Below are 11 films with (11-20) faces. For each one, unnamed-code calculations at the r2SCAN level give the electron affinity and minimum direct gap shown.

| crystal | crystal structure | film | electron affinity (eV) | minimum direct gap (eV) |
|---|---|---|---|---|
| GaSb(11-20) | wurtzite | 8.5 Å | 3.82 | 1.59 |
| AlBN2(11-20) | P3m1 | 7.1 Å | 2.48 | 2.64 |
| SiGe(11-20) | P-6m2 | 7.8 Å, H-capped | 3.16 | 2.43 |
| CdCN2(11-20) | R-3m | 8.8 Å | 2.57 | 2.53 |
| Li2HCl(11-20) | R-3m | 8.3 Å | 1.37 | 4.17 |
| Li5NCl2(11-20) | R-3m | 7.2 Å | 1.55 | 2.03 |
| LiNbO3(11-20) | R3c | 5.2 Å | 3.27 | 3.92 |
| Y2ZnNiO6(11-20) | R-3 | 5.4 Å | 5.71 | 0.69 |
| MgZnO2(11-20) | R-3m | 4.5 Å | 4.07 | 0.56 |
| InN(11-20) | wurtzite | 5.4 Å | 4.75 | 0.56 |
| AlBiO3(11-20) | R3c | 8.1 Å | 2.14 | 3.38 |

Y2ZnNiO6(11-20) has the largest electron affinity in the table, 5.71 eV, and Li2HCl(11-20) has the smallest, 1.37 eV. You can see a tendency for the electron affinity to be smaller where the minimum direct gap is larger. Compare LiNbO3(11-20) and Li5NCl2(11-20): the minimum direct gap is 3.92 eV for LiNbO3(11-20) and 2.03 eV for Li5NCl2(11-20), while the electron affinity is 3.27 eV and 1.55 eV. So LiNbO3(11-20) has the larger minimum direct gap but a larger electron affinity. The 3 crystals that contain lithium have a mean electron affinity of 2.06 eV. The others average 3.59 eV.